Point defects in crystals that contain scandium: change in volume per atom and distance to the site's neighbours

Below are 12 point defects in crystals that contain scandium. Their change in volume per atom and distance to the site's neighbours come from calculations with MACE-MPA-0 in MACE.

```
crystal	crystal structure	defect	change in volume (%)	mean distance to neighbours (Å)
ScS	R-3m	12.5% Ti, +3% biaxial strain in the (111) plane	-1.0	2.6172
ScIn3O6	R3	La-doped, cell of 30 atoms	2.6	2.4234
Sc5InN6	P-3m1	16.7% Si	10.3	2.8413
Sc2Ge2O7	C2/m	S-doped, cell of 33 atoms	1.5	2.1360
Sc2O3	P-3m1	5.56% N	0.1	2.3694
LuY2ScO6	P3m1	F-doped, cell of 30 atoms	0.5	2.3047
ScSn3	P6_3/mmc	16.7% Lu	0.4	3.3134
YSc2N3	C2/m	O-doped, cell of 24 atoms	-0.7	2.3831
Y6ScAlN8	C2/m	6.25% C	2.0	2.4237
ScAl3N4	Pm-3m	S-doped, cell of 32 atoms	3.0	2.3177
ScZnInO4	R3m	14.3% Li	0.0	2.1293
ScOs2	P6_3/mmc	25% Zr	0.3	3.0985
```

Looking at the change in volume per atom and the distance to the site's neighbours together, we find no clear relation between them. The change in volume per atom is largest for Sc5InN6 with 16.7% Si, at 10.3 %. It is smallest for ScS with 12.5% Ti, at -1.0 %.